For 14 crystals of the CsCl type, the lattice parameter a and density were calculated with revTPSS, using VASP 6.6.1, and the results are collected in the table. The column of mean atomic mass comes from the formula, not from the calculations.

| crystal | a (Å) | density (g/cm³) | mean atomic mass (u) |
|---|---|---|---|
| HfRu | 3.21 | 14.03 | 140 |
| ZnAu | 3.12 | 14.41 | 131 |
| FePt | 3.02 | 15.15 | 125 |
| MnPt | 3.08 | 14.14 | 125 |
| AgSn | 3.48 | 8.90 | 113 |
| FePd | 3.01 | 9.89 | 81 |
| MnPd | 3.08 | 9.17 | 81 |
| VRu | 2.98 | 9.55 | 76 |
| MnMo | 2.96 | 9.64 | 75 |
| ScRu | 3.18 | 7.52 | 73 |
| RuSi | 2.91 | 8.68 | 65 |
| FeNi | 2.81 | 8.56 | 57 |
| TiCo | 2.95 | 6.89 | 53 |
| TiBe | 2.91 | 3.82 | 28 |

Of all crystals in the table, AgSn has the largest lattice parameter a, at 3.48 Å, and FeNi the smallest, at 2.81 Å. Crystals with a larger lattice parameter a tend to have a higher mean atomic mass as well. The lattice parameter a of ScRu is larger than that of FePt, 3.18 Å compared with 3.02 Å, and still its mean atomic mass is lower: 73 u for ScRu, 125 u for FePt. Another case of this kind involves AgSn and ZnAu. Although AgSn has the larger lattice parameter a of the two, 3.48 Å compared with 3.12 Å, its mean atomic mass of 113 u is lower than the value of 131 u found for ZnAu. For FeNi 2.81 Å, FePd 3.01 Å, FePt 3.02 Å, each step down the group brings an increase in lattice parameter a.